# Bulk modulus, formation energy, shear modulus and transverse speed of sound of crystals that contain titanium

For this exercise we computed the bulk modulus, formation energy, shear modulus and transverse speed of sound of 14 crystals that contain titanium with PET-OMAD-S, using UPET, and collected the results in the following table.

```
crystal      structure  bulk modulus (GPa)  formation energy (eV/atom)  shear modulus (GPa)  transverse speed of sound (km/s)
TiCdBi2            R3m               44.16                      0.2186                 7.13                             0.908
TiCu6W            Pmm2              168.47                      0.1213                67.06                             2.559
TiCu6Mo           Pmm2              162.62                      0.0885                66.20                             2.746
HfTi            P4/mmm               91.36                      0.0771                27.26                             1.666
TiTaMo2        Heusler              186.34                     −0.1120                34.39                             1.766
Ti2GaCu         P4/mmm              118.21                     −0.2931                43.12                             2.559
TiTaNbAl9           Cm              112.79                     −0.3814                86.95                             4.167
Ti2Nb2PdSi3       Pmmm              163.75                     −0.5708                61.02                             3.033
TiNbSiC            R3m              172.33                     −0.7023                61.80                             3.305
Ti2AlB6           R-3m              228.30                     −0.7535               204.72                             7.048
MgTiAlInN4        P3m1              168.87                     −0.8262                66.99                             3.789
Ti2Mo2CN3          R3m              283.92                     −1.0048               135.91                             4.311
Ti2Nb2C3N       I4/mmm              266.88                     −1.0100               164.77                             4.981
ZrHfTiN3         P-3m1              248.72                     −1.9346               142.02                             3.933
```

- The formation energy is highest for TiCdBi2, at 0.2186 eV/atom, and lowest for ZrHfTiN3, at −1.9346 eV/atom.
- There is a general tendency in the table for the formation energy to decrease as the transverse speed of sound increases.
- Not every pair follows the trend. Compare Ti2AlB6 and ZrHfTiN3: the transverse speed of sound is 7.048 km/s for Ti2AlB6 and 3.933 km/s for ZrHfTiN3, while the formation energy is −0.7535 eV/atom and −1.9346 eV/atom, so here the formation energy is higher for the crystal whose transverse speed of sound is higher.